Crystals of space group P-42m: mean nearest-neighbour distance and band gap

This table holds calculated mean nearest-neighbour distance and band gap for 11 crystals of space group P-42m. The method was r2SCAN, and the program was GPAW. The mean atomic mass is not a calculated result but follows from the formula.

| crystal | mean nearest-neighbour distance (Å) | mean atomic mass (u) | band gap (eV) |
|---|---|---|---|
| Si2Ge5C | 2.2170 | 54 | 0.0 |
| Si2Ge5Sn | 2.4576 | 67 | 0.2 |
| CaCdHg6S8 | 2.5757 | 101 | 0.6 |
| Cu2HgI4 | 2.6620 | 119 | 0.6 |
| Al2GaInSb4 | 2.6890 | 91 | 0.6 |
| ZnCdHg2S4 | 2.4266 | 88 | 0.8 |
| AlGa2InAs4 | 2.4878 | 73 | 0.9 |
| Ag2HgI4 | 2.8536 | 132 | 1.5 |
| Zn4Te2SeS | 2.4525 | 78 | 1.5 |
| Sc2CdSe4 | 2.5854 | 74 | 2.2 |
| Zr3HfO8 | 2.0637 | 48 | 4.8 |

A higher mean atomic mass tends to go with a larger mean nearest-neighbour distance, though not without exceptions. An exception is ZnCdHg2S4. Its mean atomic mass, 88 u, is higher than that of AlGa2InAs4, 73 u, but its mean nearest-neighbour distance, 2.4266 Å, is smaller than the 2.4878 Å of AlGa2InAs4. The mean nearest-neighbour distance is largest for Ag2HgI4 and smallest for Zr3HfO8.